The table below lists the lattice parameter b, net spin moment per atom and mean nearest-neighbour distance of 7 crystals of space group Immm that contain oxygen, all calculated with PBEsol in GPAW.

```
crystal   b (Å)  net moment per atom (μB)  mean nearest-neighbour distance (Å)
Ti3TaO8    6.56                      0.04                               1.9700
Ti3VO8     6.47                      0.08                               1.9291
BaY2FeO5   5.72                      0.35                               2.2021
VSn3O8     6.63                      0.08                               1.9841
NbVSn2O8   6.66                      0.16                               1.9900
BaY2CoO5   5.71                      0.25                               2.1951
BaY2MnO5   5.74                      0.46                               2.2057
```

Crystals with a larger mean nearest-neighbour distance mostly have a larger net spin moment per atom as well, though not in every case. This does not hold for Ti3TaO8 and Ti3VO8, though: the mean nearest-neighbour distance of Ti3TaO8 is larger (1.9700 Å compared with 1.9291 Å), yet its net spin moment per atom is smaller than that of Ti3VO8 (0.04 μB compared with 0.08 μB).